I calculated the lattice parameter a and density of 17 crystals of the CsCl type with PBE in VASP 6.6.1, and the table below lists the results. The mean atomic mass is not a result of the calculations. It follows directly from the formula.

```
crystal  a (Å)  density (g/cm³)  mean atomic mass (u)
KCr      4.222             1.97                  45.5
KZn      4.204             2.33                  52.2
MgS      3.270             2.68                  28.2
CsB      4.040             3.62                  71.9
CsCl     4.207             3.76                  84.2
CaNb     3.683             4.46                  66.5
PTe      3.483             6.23                  79.3
GaSb     3.611             6.75                  95.7
BiS      3.595             8.61                 120.5
YTl      3.802             8.86                 146.6
ZrRu     3.270             9.13                  96.1
BiSe     3.710             9.37                 144.0
SmO      3.043             9.80                  83.2
LiTa     3.109            10.39                  93.9
HfRu     3.244            13.60                 139.8
PtGe     3.186            13.74                 133.9
HfN      2.817            14.35                  96.2
```

Of all entries, KCr comes out with the largest lattice parameter a (4.222 Å), while HfN has the smallest (2.817 Å). I see the lattice parameter a and the density moving in opposite directions in most cases: a crystal with a larger lattice parameter a usually has a lower density. An exception I find is YTl, whose lattice parameter a (3.802 Å) is larger than that of MgS (3.270 Å) while its density (8.86 g/cm³) is higher than that of MgS (2.68 g/cm³). A further exception appears when I compare BiSe with PTe. BiSe has the larger lattice parameter a of the two, 3.710 Å against 3.483 Å, yet the density of BiSe is higher, with 9.37 g/cm³ against 6.23 g/cm³ for PTe. MgS and HfRu are almost equal in lattice parameter a, at 3.270 Å and 3.244 Å. Their densities, 2.68 g/cm³ and 13.60 g/cm³, are not.